The table lists Debye temperature, shear modulus and formation energy for 9 crystals of space group Cmmm, all computed with LDA in VASP 6.6.1.

| crystal | elastic Debye temperature (K) | shear modulus (GPa) | formation energy (eV/atom) |
|---|---|---|---|
| NbAlO4 | 760.32 | 123.8 | -3.2088 |
| ZrGeO4 | 658.22 | 111.2 | -2.8620 |
| SiGeO4 | 921.30 | 173.3 | -2.6082 |
| TiPbO4 | 461.74 | 74.0 | -2.2749 |
| SiPbO4 | 418.81 | 58.6 | -1.9752 |
| RhIr3O8 | 477.37 | 104.4 | -1.2204 |
| TiSi | 519.36 | 63.9 | -0.6295 |
| CrWSi4 | 695.10 | 186.9 | -0.4089 |
| WSiGe | 545.92 | 181.5 | -0.2104 |

Crystals with a higher shear modulus mostly have a higher Debye temperature too. An exception: CrWSi4 has a higher shear modulus than SiGeO4 (186.9 GPa, 173.3 GPa), and still its Debye temperature is lower (695.10 K, 921.30 K). A further case is WSiGe, whose shear modulus of 181.5 GPa is higher than the 123.8 GPa of NbAlO4, even though its Debye temperature of 545.92 K is lower than the 760.32 K of NbAlO4. SiGeO4 has the highest Debye temperature (921.30 K), SiPbO4 the lowest (418.81 K). Mean Debye temperature: 708.48 K for the 3 crystals that contain germanium, 555.45 K for the others.